Densities of states near the Fermi level of crystals of three elements

The 14 crystals of three elements in the table are listed with their densities of states near the Fermi level. These were obtained from calculations with optB88-vdW in CP2K 2026.2. The structures used here are those relaxed with LDA. The column of mean atomic mass is derived from the formula and is not a result of the calculations.

```
crystal           DOS within 0.2 eV of the Fermi level (states/eV per atom)  mean atomic mass (u)
Si2CN (R-3m)                                                          0.151                 20.55
Ti2CN (R-3m)                                                          0.323                 30.44
NbSiC2 (P6_3mc)                                                       0.423                 36.25
MoSiC2 (P6_3mc)                                                       0.344                 37.01
ZrTiSi4 (Amm2)                                                        0.219                 41.91
SrNbO3 (P4/mbm)                                                       0.248                 45.70
Ga4AsN3 (P3m1)                                                        0.121                 49.48
WSiC2 (P6_3mc)                                                        0.351                 58.99
Ba2IrO4 (I4/mmm)                                                      0.470                 75.84
Hf2W2N5 (C2/m)                                                        0.203                 88.30
Zr6NiTe2 (P-62m)                                                      0.587                 95.69
Hf2CN (R-3m)                                                          0.216                 95.75
Hf3CN2 (P-3m1)                                                        0.258                 95.92
Ta2AsP (Imm2)                                                         0.123                116.95
```

The density of states near the Fermi level ranges from 0.121 states/eV per atom for Ga4AsN3 to 0.587 states/eV per atom for Zr6NiTe2. Sorting by the mean atomic mass does not give any clear pattern in the density of states near the Fermi level.

Compare Zr6NiTe2 and Hf2CN: mean atomic mass 95.69 u and 95.75 u, density of states near the Fermi level 0.587 states/eV per atom and 0.216 states/eV per atom. The first pair is close, the second is not. For the 6 crystals that contain nitrogen, the density of states near the Fermi level averages 0.212 states/eV per atom, compared with 0.346 states/eV per atom for all others.